This table lists density of states near the Fermi level and net spin moment per atom for 12 films that contain palladium. All values were calculated with LDA in SIESTA. The crystal structures were relaxed with PBEsol before these calculations.

| crystal | crystal structure | film | DOS within 0.2 eV of the Fermi level (states/eV per atom) | net moment per atom (μB) |
|---|---|---|---|---|
| Ni5Pd2(100) | C2/m | 4.0 Å | 2.163 | 0.6 |
| Ni3Pd(110) | Pmmm | 4.1 Å | 2.040 | 0.6 |
| NiPd(10-10) | P-3m1 | 6.9 Å | 1.791 | 0.5 |
| Ti3Au2Pd(110) | – | 7 Å, Pd at the surface | 1.372 | 0.2 |
| Co2PdPt(001) | – | 9 Å, Pd at the surface | 1.364 | 1.1 |
| Co3Pd(100) | Imm2 | 5.1 Å | 1.316 | 1.4 |
| CoPd(100) | Pmmn | 6.6 Å | 1.197 | 1.1 |
| FeCo2Pd2(100) | C2/m | 10.9 Å | 1.087 | 1.4 |
| Fe3CoNiPd(010) | Amm2 | 7.3 Å | 1.065 | 1.8 |
| MnFeNiPd(110) | Pmm2 | 4.3 Å | 0.943 | 2.0 |
| FePd(11-20) | R-3m | 9.3 Å | 0.881 | 1.6 |
| Fe2PdPt(110) | Pmmm | 6.5 Å | 0.876 | 1.7 |

- The net spin moment per atom ranges from 0.2 μB for Ti3Au2Pd(110) to 2.0 μB for MnFeNiPd(110).
- Where the density of states near the Fermi level is higher, the net spin moment per atom is usually smaller.
- Ni5Pd2(100) and Ti3Au2Pd(110) run against this tendency. The density of states near the Fermi level of Ni5Pd2(100) is higher, at 2.163 states/eV per atom against 1.372 states/eV per atom. Yet its net spin moment per atom is larger, at 0.6 μB against 0.2 μB.